Calculations with PBEsol in SIESTA gave the minimum optical phonon frequency, maximum zone-centre phonon frequency without LO shift and lattice parameter a for 7 crystals of space group I-42m that contain sulfur, which are tabulated below. The mean atomic mass was not a result of the calculations but followed from the chemical formula.

```
crystal    mean atomic mass (u)  min. optical phonon at Γ (cm⁻¹)  max. phonon at Γ, no LO shift (cm⁻¹)  a (Å)
ZnAg2SnS4                 66.01                               40                                333.56   5.46
CdCu2SnS4                 60.81                               58                                339.47   5.55
GaTlCu2S4                 66.18                               53                                356.03   5.51
ScGaCu2S4                 46.25                               60                                372.07   5.48
CdAu2SiS4                 82.83                              −33                                482.15   5.59
CdAg2SiS4                 60.56                               29                                505.77   5.53
Li3PS4                    22.50                               81                                530.70   5.61
```

Among these crystals, the lattice parameter a was largest for Li3PS4, with 5.61 Å, and smallest for ZnAg2SnS4, with 5.46 Å. The maximum zone-centre phonon frequency without LO shift tended to rise with the lattice parameter a. The tendency did not hold for CdCu2SnS4 compared with ScGaCu2S4: with a larger lattice parameter a (5.55 Å against 5.48 Å), CdCu2SnS4 had a lower maximum zone-centre phonon frequency without LO shift, 339.47 cm⁻¹ against 372.07 cm⁻¹.

Phonon frequencies were tabulated with imaginary values shown as negative. A negative value was read as evidence that the structure was unstable in this form.